The following 12 crystals of space group P-62m are shown with formation energy, volume per atom and density. The calculations used AM05 and were run in SIESTA. Unlike the other values, the mean atomic mass follows directly from the formula.

| crystal | mean atomic mass (u) | formation energy (eV/atom) | volume per atom (Å³) | density (g/cm³) |
|---|---|---|---|---|
| InCu5 | 72.1 | 0.0178 | 12.83 | 9.33 |
| InAg5 | 109.0 | −0.0492 | 17.32 | 10.45 |
| Cu2Si | 51.7 | −0.0969 | 11.80 | 7.28 |
| InPd5 | 107.8 | −0.3154 | 15.28 | 11.71 |
| Ni2Si | 48.5 | −0.6704 | 10.54 | 7.64 |
| Pt2Si | 139.4 | −0.7036 | 14.30 | 16.18 |
| Pd2Si | 80.3 | −0.7816 | 13.87 | 9.62 |
| NaS | 27.5 | −0.8634 | 22.96 | 1.99 |
| LiS | 19.5 | −0.9260 | 17.11 | 1.89 |
| KS | 35.6 | −1.0304 | 30.82 | 1.92 |
| NaO | 19.5 | −1.1146 | 12.74 | 2.54 |
| Y3CF5 | 41.5 | −2.9866 | 14.29 | 4.83 |

Crystals with a higher mean atomic mass mostly have a higher formation energy too. Pt2Si and InCu5 go against this. The mean atomic mass of Pt2Si is higher, 139.4 u against 72.1 u. Yet its formation energy is lower, −0.7036 eV/atom against 0.0178 eV/atom. InCu5 has the highest formation energy in the table, 0.0178 eV/atom. Y3CF5 has the lowest formation energy, −2.9866 eV/atom.